**Crystals of space group P2 compared by formation energy and band gap**

Using VASP with PBE+D3(BJ), formation energy and band gap were calculated for 9 crystals of space group P2. The table gives the results. The column for mean atomic mass is taken from the formula of each crystal.

```
crystal    mean atomic mass (u)  formation energy (eV/atom)  band gap (eV)
ZrHfF8                     42.2                     -3.6894           5.74
TaAlCl8                    49.2                     -1.4867           2.70
TaGaCl8                    53.4                     -1.3333           2.77
TaInCl8                    57.9                     -1.3050           2.62
TiBr3Cl                    64.6                     -1.4593           1.74
Zr2HfTaS8                  66.5                     -1.5212           0.00
VSbBr8                     81.2                     -0.8537           0.24
ZrTiI8                    115.4                     -1.1509           1.02
HfSnI8                    131.2                     -0.9326           0.51
```

Broadly, where the formation energy is higher, the mean atomic mass is higher too. Compare TaGaCl8 with Zr2HfTaS8. The formation energy of TaGaCl8 is -1.3333 eV/atom, that of Zr2HfTaS8 -1.5212 eV/atom, and yet the mean atomic mass of TaGaCl8 (53.4 u) is lower than that of Zr2HfTaS8 (66.5 u). The 3 crystals that contain zirconium have a mean formation energy of -2.1205 eV/atom. The others average -1.2284 eV/atom.